For 15 crystals of space group Pmm2 we calculated the longitudinal speed of sound, volume per atom and Poisson's ratio with MACE-MPA-0+D3(BJ), using MACE 0.3.16. The results are collected in the table below.

| crystal | longitudinal speed of sound (km/s) | volume per atom (Å³) | Poisson's ratio |
|---|---|---|---|
| Cd8Te6SeS | 3.2 | 32.814 | 0.3714 |
| Al2In2Bi3P | 3.3 | 31.110 | 0.3697 |
| Al2In2Sb3P | 4.2 | 29.022 | 0.3295 |
| ZrHfSeO3 | 4.7 | 16.055 | 0.2955 |
| Al2In2As3P | 4.9 | 24.749 | 0.3321 |
| Al2Ga4Sb3P3 | 5.0 | 24.027 | 0.2931 |
| Zn2Cd2GePbO8 | 5.1 | 12.878 | 0.3612 |
| TaNb3Sb4 | 5.3 | 20.839 | 0.3068 |
| BaSn2PbO6 | 5.4 | 14.219 | 0.2463 |
| BaHf2PbO6 | 5.5 | 14.520 | 0.2774 |
| SrZr2PbO6 | 5.7 | 14.774 | 0.3201 |
| KLaHf2O6 | 5.9 | 13.868 | 0.2694 |
| Li2TaNbO6 | 6.2 | 12.706 | 0.2904 |
| Al4As3P | 6.4 | 22.057 | 0.3248 |
| BaSrZrTiO6 | 6.6 | 13.803 | 0.2580 |

At 0.3714, the Poisson's ratio of Cd8Te6SeS is the highest in the set. The lowest value, 0.2463, belongs to BaSn2PbO6. A higher Poisson's ratio is, on the whole, accompanied by a lower longitudinal speed of sound. Al4As3P and BaSn2PbO6 depart from this pattern: with 0.3248 against 0.2463, Al4As3P has the higher Poisson's ratio, yet its longitudinal speed of sound of 6.4 km/s is higher than the 5.4 km/s found for BaSn2PbO6. In the series Al2In2As3P 0.3321, Al2In2Sb3P 0.3295, Al2In2Bi3P 0.3697, in which a single element is replaced by the next one down its group, the Poisson's ratio does not change monotonically.